Calculated band gaps for 10 crystals with the wurtzite structure are tabulated here. Method: PW91, program: GPAW. Before these runs, all structures were relaxed using PBEsol. Mean atomic mass comes from the formula alone, not from the calculations.

| crystal | mean atomic mass (u) | band gap (eV) |
|---|---|---|
| InSb | 118.29 | 0.000 |
| MgTe | 75.95 | 2.373 |
| AlSb | 74.37 | 1.048 |
| CdS | 72.23 | 1.170 |
| MgSe | 51.64 | 2.538 |
| ZnO | 40.69 | 0.816 |
| MgS | 28.18 | 3.347 |
| MgO | 20.15 | 3.541 |
| SiC | 20.05 | 2.308 |
| BeO | 12.51 | 7.662 |

The band gap ranges from 0.000 eV for InSb to 7.662 eV for BeO. In most cases a larger band gap comes with a lower mean atomic mass. Not every pair follows this. For MgTe the band gap is 2.373 eV, for ZnO it is 0.816 eV, yet the mean atomic mass of MgTe, at 75.95 u, is higher than the 40.69 u of ZnO.

PW91 usually gives band gaps below the measured values.